### Densities of states near the Fermi level of crystals that contain molybdenum, calculated values

For this sheet I ran rSCAN calculations in VASP on 9 crystals that contain molybdenum. The table gives the resulting densities of states near the Fermi level. Unlike the other columns, the mean atomic mass comes from the formula and not from any calculation.

| crystal | structure | DOS within 0.2 eV of the Fermi level (states/eV per atom) | mean atomic mass (u) |
|---|---|---|---|
| TiMoN2 | Pmm2 | 0.06 | 43 |
| NbMoCN | C2 | 0.15 | 54 |
| MoSi3C4 | P3m1 | 0.16 | 29 |
| MoP2 | Cmc2_1 | 0.16 | 53 |
| WMoN2 | Pmc2_1 | 0.35 | 77 |
| La2VMoN4 | P-6m2 | 0.38 | 60 |
| MoN | WC type | 0.53 | 55 |
| IrMoGe2 | P2_1 | 0.61 | 108 |
| PdMoGe | P4/nmm | 0.62 | 92 |

- The density of states near the Fermi level is highest for PdMoGe, with 0.62 states/eV per atom, and lowest for TiMoN2, with 0.06 states/eV per atom.
- Crystals with a higher density of states near the Fermi level mostly have a higher mean atomic mass as well.
- The tendency does not hold for MoN and WMoN2: although the density of states near the Fermi level of MoN (0.53 states/eV per atom) is higher than that of WMoN2 (0.35 states/eV per atom), the mean atomic mass of MoN (55 u) is lower than that of WMoN2 (77 u).